Calculated Poisson's ratio, volume per atom, density and bulk modulus for crystals of space group R-3 that contain oxygen

Calculated with rigid-ion Morse in LAMMPS 22 Jul 2025, the Poisson's ratio, volume per atom, density and bulk modulus of 9 crystals of space group R-3 that contain oxygen are listed here.

<table>
<tr><th>crystal</th><th>Poisson's ratio</th><th>volume per atom (Å³)</th><th>density (g/cm³)</th><th>bulk modulus (GPa)</th></tr>
<tr><td>Li8GeO6</td><td>0.3685</td><td>8.3</td><td>2.99</td><td>143.31</td></tr>
<tr><td>MnSiO3</td><td>0.3441</td><td>9.8</td><td>4.42</td><td>162.62</td></tr>
<tr><td>Ba2Zr2Ge3O12</td><td>0.3388</td><td>12.5</td><td>6.04</td><td>152.43</td></tr>
<tr><td>Zn2SiSnO6</td><td>0.3363</td><td>10.3</td><td>6.02</td><td>121.71</td></tr>
<tr><td>ZrCoO3</td><td>0.3307</td><td>12.0</td><td>5.48</td><td>143.00</td></tr>
<tr><td>ZrNiO3</td><td>0.3233</td><td>11.8</td><td>5.59</td><td>161.67</td></tr>
<tr><td>Ba2Zr2Ti3O12</td><td>0.3223</td><td>13.3</td><td>5.23</td><td>138.09</td></tr>
<tr><td>SiSn3O8</td><td>0.3044</td><td>10.3</td><td>6.89</td><td>248.48</td></tr>
<tr><td>ZnGeO3</td><td>0.3003</td><td>9.7</td><td>6.35</td><td>191.98</td></tr>
</table>

Poisson's ratio and density tend to move in opposite directions in this table. Ba2Zr2Ge3O12 and Ba2Zr2Ti3O12 go against this tendency. The Poisson's ratio of Ba2Zr2Ge3O12 is 0.3388 and that of Ba2Zr2Ti3O12 is 0.3223, but the density of Ba2Zr2Ge3O12, 6.04 g/cm³, is higher than that of Ba2Zr2Ti3O12, 5.23 g/cm³. The highest Poisson's ratio is that of Li8GeO6, at 0.3685, and the lowest is that of ZnGeO3, at 0.3003.

Calculations of this kind do not establish that all of these crystals can be made. Some exist only on paper.